# Calculated longitudinal speeds of sound of crystals of space group C2/m

Below are 17 crystals of space group C2/m with their longitudinal speeds of sound. We computed them with PET-OMAD-S, using UPET. Mean atomic masses come from the formulas, not from the calculations.

| crystal | longitudinal speed of sound (km/s) | mean atomic mass (u) |
|---|---|---|
| Al5GaN6 | 10.504 | 24.1 |
| WMo6 | 5.795 | 108.5 |
| Ag2SbPS4 | 4.618 | 62.1 |
| W2Mo5 | 5.570 | 121.1 |
| Pb4Te2SeS | 3.125 | 149.4 |
| HfTa2W2C5 | 5.860 | 96.8 |
| ZrTiW2C4 | 6.951 | 69.4 |
| Ge8TeSe7 | 4.177 | 78.8 |
| Ti4Mo3N7 | 7.903 | 41.2 |
| Al2GaCu3S6 | 5.252 | 42.2 |
| WSiGe | 6.038 | 94.9 |
| Sn4Te2SeS | 3.520 | 105.1 |
| La2Al2Au6SiSn | 3.583 | 138.4 |
| Y2Ge2O7 | 6.302 | 39.6 |
| Zr2Nb4C3 | 5.647 | 65.6 |
| YScAlN3 | 8.432 | 33.8 |
| Sc3AlGa2N6 | 8.503 | 32.1 |

Of all crystals here, Al5GaN6 has the highest longitudinal speed of sound (10.504 km/s) and Pb4Te2SeS the lowest longitudinal speed of sound (3.125 km/s). Crystals with a higher longitudinal speed of sound mostly have a lower mean atomic mass.

HfTa2W2C5 is an exception. Its longitudinal speed of sound is higher than that of Ag2SbPS4 (5.860 km/s against 4.618 km/s), but its mean atomic mass is higher (96.8 u against 62.1 u). A further case is WSiGe against Al2GaCu3S6. With 6.038 km/s, WSiGe's longitudinal speed of sound is higher than the 5.252 km/s of Al2GaCu3S6. Even so, WSiGe's mean atomic mass of 94.9 u is higher than the 42.2 u of Al2GaCu3S6. The 4 crystals that contain nitrogen have a mean longitudinal speed of sound of 8.835 km/s. For the others, the mean is 5.111 km/s.